Calculated values: maximum atomic spin moments of crystals that contain yttrium

For 8 crystals that contain yttrium I calculated maximum atomic spin moments with SCAN. The runs were done in VASP, and the results are in the table. Geometries come from an earlier relaxation with PBEsol. Note on the mass column: it is determined by the formula and involves no calculation.

```
crystal             max. spin moment of an atom (μB)  mean atomic mass (u)
BaYCuRuO5 (P4mm)                                 0.0                    52
Y2MoN2O2 (P-6m2)                                 1.0                    48
YCo5 (P6/mmm)                                    1.7                    64
Y2Mo2O7 (Fd-3m)                                  1.8                    44
BaYCrCuO5 (P4mm)                                 2.6                    47
Y2Mn2O7 (Fd-3m)                                  2.8                    36
ErY3Ni4Sb4 (P-43m)                               3.1                    96
GdY3Ni4Sb4 (P-43m)                               6.9                    95
```

The maximum atomic spin moment of GdY3Ni4Sb4 is the largest in the set (6.9 μB), and that of BaYCuRuO5 is the smallest (0.0 μB). Sorted by mean atomic mass, the maximum atomic spin moment values are scattered without a clear pattern. Splitting the table, the 5 crystals that contain oxygen average 1.6 μB in maximum atomic spin moment, against 3.9 μB for all others. With mean atomic mass at 96 u and 95 u, ErY3Ni4Sb4 and GdY3Ni4Sb4 are almost equal there, yet their maximum atomic spin moment differs: 3.1 μB against 6.9 μB.